# Table of minimum optical phonon frequency, Poisson's ratio, mean nearest-neighbour distance and minimum direct gap for crystals that contain mercury

Below are 11 crystals that contain mercury with their minimum optical phonon frequency, Poisson's ratio, mean nearest-neighbour distance and minimum direct gap. The values come from PBEsol calculations run in GPAW.

```
crystal      structure  min. optical phonon at Γ (cm⁻¹)  Poisson's ratio  mean nearest-neighbour distance (Å)  minimum direct gap (eV)
Mg3HgS4          P-4m2                               39            0.367                                2.459                     1.81
Cs4HgP2           R-3m                               32            0.305                                3.052                     1.14
ZrHgS3            R-3c                               23            0.361                                2.490                     1.03
MgCdHgS3          P3m1                               29            0.372                                2.489                     0.74
Zn2CdHgS4         P3m1                               29            0.348                                2.375                     0.70
KLiHgTe2         I-4m2                               49            0.336                                3.030                     0.58
HgTe            P3_121                               22            0.296                                2.744                     0.52
ZnHgS2             R3m                               38            0.351                                2.375                     0.39
Zn2HgTe3          P3m1                               25            0.317                                2.652                     0.28
Zn3Hg3Se2S4       P3m1                               20            0.351                                2.425                     0.26
Zn2HgTe2Se       I-4m2                               28            0.325                                2.587                     0.23
```

The Poisson's ratio ranges from 0.296 for HgTe to 0.372 for MgCdHgS3. Where the Poisson's ratio is higher, the mean nearest-neighbour distance is mostly smaller. MgCdHgS3 and Zn2CdHgS4 go against this. Although MgCdHgS3 has the higher Poisson's ratio of the two (0.372 and 0.348), its mean nearest-neighbour distance of 2.489 Å is larger than the 2.375 Å of Zn2CdHgS4. The mean Poisson's ratio is 0.358 for the 6 crystals that contain sulfur and 0.316 for all others. Whether all of these crystals can be made is not answered by such calculations. Some exist only on paper.